Crystals of three elements: mean nearest-neighbour distance, Fermi velocity, transverse speed of sound and elastic constant C11

The following table holds calculated values. It gives the mean nearest-neighbour distance, Fermi velocity, transverse speed of sound and elastic constant C11 for 13 crystals of three elements. The calculations used r2SCAN in the unnamed plane-wave code.

| crystal | structure | mean nearest-neighbour distance (Å) | mean Fermi velocity (×10⁵ m/s) | transverse speed of sound (km/s) | C11 (GPa) |
|---|---|---|---|---|---|
| TiVC2 | P4/mmm | 2.11 | 4.59 | 6.3 | 565 |
| NbNiSi | half-Heusler | 2.44 | 3.27 | 3.4 | 286 |
| Mo2SiP | P-6m2 | 2.46 | 4.50 | 4.3 | 320 |
| Al2CoNi | Heusler | 2.48 | 8.81 | 4.3 | 278 |
| TaCo2Rh | P4/mmm | 2.61 | 3.56 | 3.4 | 432 |
| CuIr2W | P4/mmm | 2.65 | 5.50 | 2.7 | 517 |
| TiAlW2 | P4/mmm | 2.66 | 4.40 | 2.8 | 266 |
| MnPdSb | half-Heusler | 2.69 | 8.62 | 1.9 | 128 |
| MnPtSb | half-Heusler | 2.69 | 8.15 | 1.9 | 152 |
| TiAgIr2 | P4/mmm | 2.74 | 3.13 | 2.7 | 357 |
| In2SbP | R-3m | 2.83 | 7.85 | 2.0 | 101 |
| Hf2AlCu | P4/mmm | 2.84 | 3.91 | 2.2 | 171 |
| ScInTe2 | R-3m | 3.06 | 2.45 | 2.0 | 66 |

In most cases, the crystal with the higher elastic constant C11 also has the higher transverse speed of sound. CuIr2W and Al2CoNi go against this tendency. The elastic constant C11 of CuIr2W is higher, at 517 GPa against 278 GPa. Yet its transverse speed of sound is lower, at 2.7 km/s against 4.3 km/s.